## Crystals of three elements: density and volume per atom

The table below gives the density and volume per atom of 19 crystals of three elements, calculated with SevenNet-0 in SevenNet 0.13.0. The column of mean atomic mass follows directly from each formula rather than from the calculations.

| crystal | density (g/cm³) | mean atomic mass (u) | volume per atom (Å³) |
|---|---|---|---|
| BiFeO3 (R3m) | 7.672 | 62.56 | 13.54 |
| NaLuO2 (I4_1/amd) | 7.365 | 57.49 | 12.96 |
| ScAlN2 (Imma) | 4.113 | 24.99 | 10.09 |
| Cd2AsF (P-6m2) | 5.513 | 79.69 | 24.00 |
| NiCu2Ag (F-43m) | 9.292 | 73.41 | 13.12 |
| Al2SbP (F-43m) | 3.457 | 51.67 | 24.82 |
| AgAu2Bi (F-43m) | 13.992 | 177.70 | 21.09 |
| Mn3CdTe4 (R3m) | 4.917 | 98.45 | 33.25 |
| Ti4C3O (R-3m) | 4.983 | 30.44 | 10.14 |
| SnPb6S7 (R-3) | 7.014 | 113.31 | 26.83 |
| Cu2GeO4 (I4_1/amd) | 5.407 | 37.67 | 11.57 |
| BaMg2Pb2 (P4/nmm) | 6.376 | 120.07 | 31.27 |
| Hf2Mo3N5 (I4/mmm) | 10.886 | 71.49 | 10.90 |
| Al2CdSe4 (I-4) | 4.261 | 68.89 | 26.85 |
| Ti2NO (R-3m) | 5.425 | 31.43 | 9.62 |
| GeSn3O8 (Cm) | 5.759 | 46.40 | 13.38 |
| CdNiS2 (P3m1) | 4.816 | 58.81 | 20.28 |
| ScCoTe (half-Heusler) | 6.876 | 77.16 | 18.63 |
| Al5InP6 (Cm) | 2.784 | 36.30 | 21.65 |

There is a general tendency for a larger volume per atom to be accompanied by a higher mean atomic mass. Al5InP6 is an exception: its volume per atom is larger than that of Hf2Mo3N5 (21.65 Å³ against 10.90 Å³), yet its mean atomic mass is lower (36.30 u against 71.49 u). Another exception is found for Al2SbP and NiCu2Ag. Of the two, Al2SbP has the larger volume per atom, at 24.82 Å³ against 13.12 Å³, but its mean atomic mass (51.67 u) is lower than that of NiCu2Ag (73.41 u). Taking the 3 crystals that contain nitrogen separately gives a mean volume per atom of 10.20 Å³, while the remaining crystals average 20.21 Å³.